### Table: maximum gap near the Fermi level and maximum atomic spin moment for point defects in crystals that contain germanium

Below are the maximum gap near the Fermi level and maximum atomic spin moment of 6 point defects in crystals that contain germanium. None of these numbers comes from experiment. They were all calculated in VASP 6.6.1 at the MS2 level. The crystal structures were relaxed beforehand, with PBE.

```
crystal	crystal structure	defect	max. gap near the Fermi level (eV)	max. spin moment of an atom (μB)
Ge2SiN4	I-42d	Al-doped, cell of 28 atoms	2.519	0.07
KAgGeF6	F-43m	K vacancy, cell of 35 atoms	2.785	0.20
Si5GeN8	I-4	Si vacancy (site 2 of 2), cell of 27 atoms	2.170	0.49
Si2GeN4	Pm	Ge vacancy (site 2 of 2), cell of 27 atoms	2.465	0.71
HfGeO4	Cmmm	Ge vacancy, cell of 23 atoms	2.242	0.88
GeSnSe4	I-4	Fe-doped, cell of 30 atoms	0.634	3.04
```

Which crystal has the largest maximum atomic spin moment? It is Fe-doped GeSnSe4, at 3.04 μB. The smallest belongs to Al-doped Ge2SiN4, at 0.07 μB. Now compare maximum gap near the Fermi level and maximum atomic spin moment. Crystals with a larger maximum gap near the Fermi level mostly have a smaller maximum atomic spin moment. This is a tendency, not a strict rule. The trend does not hold for every pair. Compare the K vacancy in KAgGeF6 with Al-doped Ge2SiN4. The maximum gap near the Fermi level of the K vacancy in KAgGeF6 is 2.785 eV, that of Al-doped Ge2SiN4 is 2.519 eV. But the maximum atomic spin moment of the K vacancy in KAgGeF6 is larger, at 0.20 μB against 0.07 μB. Compare two groups. Group one: the 3 crystals that contain silicon, with a mean maximum atomic spin moment of 0.42 μB. Group two: the rest, with 1.37 μB.